### Calculated minimum direct gaps of crystals of four elements

The table below lists the minimum direct gaps of 9 crystals of four elements, as I calculated them with PBEsol0 in the unnamed code. The structures used here were relaxed beforehand with PBE. Unlike the other columns, the mean atomic mass comes from the formula, not from the calculations.

| crystal | structure | minimum direct gap (eV) | mean atomic mass (u) |
|---|---|---|---|
| MgCd2WO6 | I4/m | 3.8 | 52.90 |
| LuYAl2O6 | I-42m | 6.1 | 41.38 |
| ZrSn2Pb3O9 | P-3m1 | 4.7 | 72.95 |
| MgZn2WO6 | I4/m | 3.7 | 43.49 |
| YScAl2O6 | P2_1/c | 5.6 | 28.38 |
| Ca2ZrSnO6 | I4/m | 6.4 | 38.61 |
| LaScAl2O6 | P2_1/c | 6.0 | 33.38 |
| CdCu2GeTe4 | I-4 | 1.0 | 102.82 |
| LaSc2BiO6 | P-3m1 | 4.0 | 53.38 |

The minimum direct gap of Ca2ZrSnO6, 6.4 eV, is the largest in the table, and that of CdCu2GeTe4, 1.0 eV, is the smallest. Where the mean atomic mass is higher, the minimum direct gap tends to be smaller. One deviation concerns ZrSn2Pb3O9 and MgZn2WO6: with 72.95 u against 43.49 u, ZrSn2Pb3O9 has the higher mean atomic mass, yet its minimum direct gap, 4.7 eV, is larger than the 3.7 eV of MgZn2WO6.